**Point defects in crystals that contain lithium: density of states near the Fermi level, outward shift of the neighbours and defect formation energy**

We calculated density of states near the Fermi level, outward shift of the neighbours and defect formation energy for 7 point defects in crystals that contain lithium with r2SCAN, using GPAW, and put the results in the table below.

```
crystal     crystal structure                                              defect  DOS within 0.4 eV of the Fermi level (states/eV per atom)  mean outward shift of neighbours (Å)  defect formation energy (eV)
LiPd2Ge               Heusler                        Pd vacancy, cell of 31 atoms                                                      0.383                                −0.163                         0.626
LiZn2Ru               Heusler                        Zn vacancy, cell of 31 atoms                                                      0.533                                −0.088                         2.131
Li3Ag                   Fm-3m  Ag-on-Li antisite (next to 8 Li), cell of 32 atoms                                                      0.342                                −0.059                         0.298
Li3In                  I4/mmm          Li vacancy (site 1 of 2), cell of 31 atoms                                                      0.373                                −0.048                         1.072
Li2Si                    R-3m         Li vacancy (13-fold site), cell of 23 atoms                                                      0.177                                −0.042                         0.864
Li2AuGe                 F-43m                 Li-on-Au antisite, cell of 32 atoms                                                      0.248                                −0.002                         0.734
Li2Ga2SiGe              P-4m2                        Si vacancy, cell of 23 atoms                                                      0.125                                 0.122                         1.600
```

Of all the crystals listed, the Si vacancy in Li2Ga2SiGe comes out with the largest outward shift of the neighbours, 0.122 Å, while the Pd vacancy in LiPd2Ge has the smallest, −0.163 Å. Outward shift of the neighbours and density of states near the Fermi level mostly pull in opposite directions in this table. One exception is the Zn vacancy in LiZn2Ru against the Pd vacancy in LiPd2Ge: the Zn vacancy in LiZn2Ru has the larger outward shift of the neighbours (−0.088 Å versus −0.163 Å), but its density of states near the Fermi level is higher, 0.533 states/eV per atom versus 0.383 states/eV per atom.

All defects are taken as neutral. Their energies refer to exchanging atoms with the pure elements.